Here are 8 films with (10-10) faces with their minimum direct gap and electron affinity. The values come from RPBE calculations run in SIESTA. The crystal structures were relaxed beforehand with a different method, PBEsol.

```
crystal             crystal structure             film  minimum direct gap (eV)  electron affinity (eV)
K2GeF6(10-10)                   P-3m1            4.9 Å                    6.204                    0.53
BN(10-10)                    wurtzite            6.6 Å                    4.581                    1.14
SiC(10-10)                     P6_3mc  8.0 Å, H-capped                    2.847                    2.13
MgS(10-10)                     P6_3mc           10.4 Å                    2.806                    3.17
Sr4Se3S(10-10)                   R-3m            6.3 Å                    1.538                    2.44
AlGa3In2As6(10-10)               P31m            6.1 Å                    1.311                    4.06
Ga3As2P(10-10)                 P6_3mc           10.2 Å                    1.149                    3.57
Ge(10-10)                         R-3  9.3 Å, H-capped                    0.913                    3.87
```

Crystals with a larger electron affinity mostly have a smaller minimum direct gap, though not in every case. A case that breaks the pattern is MgS(10-10). Its electron affinity is larger than that of Sr4Se3S(10-10) (3.17 eV vs. 2.44 eV), and still its minimum direct gap is larger, 2.806 eV against 1.538 eV for Sr4Se3S(10-10). At the top end for minimum direct gap is K2GeF6(10-10) with 6.204 eV. At the bottom is Ge(10-10) with 0.913 eV.